This entry covers 6 crystals of space group I-4m2. Their band gaps were calculated with HSE06+D3(BJ), using the unnamed code. Before these calculations, each structure had been relaxed with LDA. Mean atomic masses are taken from the formulas.

```
crystal	band gap (eV)	mean atomic mass (u)
NbAlSiGeO8	5.1	29.0
ScNbSiGeO8	4.9	30.5
LuNbSiGeO8	4.7	41.4
YNbSiGeO8	4.6	34.2
LaNbSiGeO8	4.1	38.4
Sc2SeS2	1.3	46.6
```

A higher mean atomic mass usually goes with a smaller band gap here. This is a tendency, not a strict rule. LuNbSiGeO8 has a higher mean atomic mass than YNbSiGeO8, at 41.4 u against 34.2 u. Yet its band gap is larger, at 4.7 eV against 4.6 eV. The largest band gap here is 5.1 eV, for NbAlSiGeO8. The smallest is 1.3 eV, for Sc2SeS2. ScNbSiGeO8 4.9 eV, YNbSiGeO8 4.6 eV, LaNbSiGeO8 4.1 eV: one element is replaced by the one below it in the same group. The band gap goes down every time.